### The volume per atom, band gap and density of crystals of the CsCl type that contain chlorine as calculated

Using the unnamed code with PBE, the volume per atom, band gap and density were calculated for 7 crystals of the CsCl type that contain chlorine, and the table below presents them side by side. The mean atomic mass requires no calculation of the crystal at all, since it follows from the formula.

```
crystal  mean atomic mass (u)  volume per atom (Å³)  band gap (eV)  density (g/cm³)
AuCl                    116.2                  20.0            0.0              9.6
OsCl                    112.8                  14.6            0.0             12.8
CsCl                     84.2                  37.2            5.0              3.8
AgCl                     71.7                  20.2            0.6              5.9
RbCl                     60.5                  32.1            4.8              3.1
KCl                      37.3                  28.3            4.8              2.2
NaCl                     29.2                  21.5            4.0              2.3
```

The density ranges from 2.2 g/cm³ for KCl up to 12.8 g/cm³ for OsCl, so these two crystals mark the lowest and the highest density in the table. If we order the crystals by density, we see that those with a higher density mostly also have a higher mean atomic mass, though not in every case.

A counterexample is provided by OsCl, whose density of 12.8 g/cm³ is higher than the 9.6 g/cm³ of AuCl, while its mean atomic mass (112.8 u) is nevertheless lower than the 116.2 u of AuCl. One might expect the heavier atoms of AuCl to make it the denser crystal, but AuCl is in fact less dense than OsCl. Each of its atoms occupies more space, 20.0 Å³ compared with 14.6 Å³, and because density is mean atomic mass over volume per atom, this larger volume outweighs the greater mass.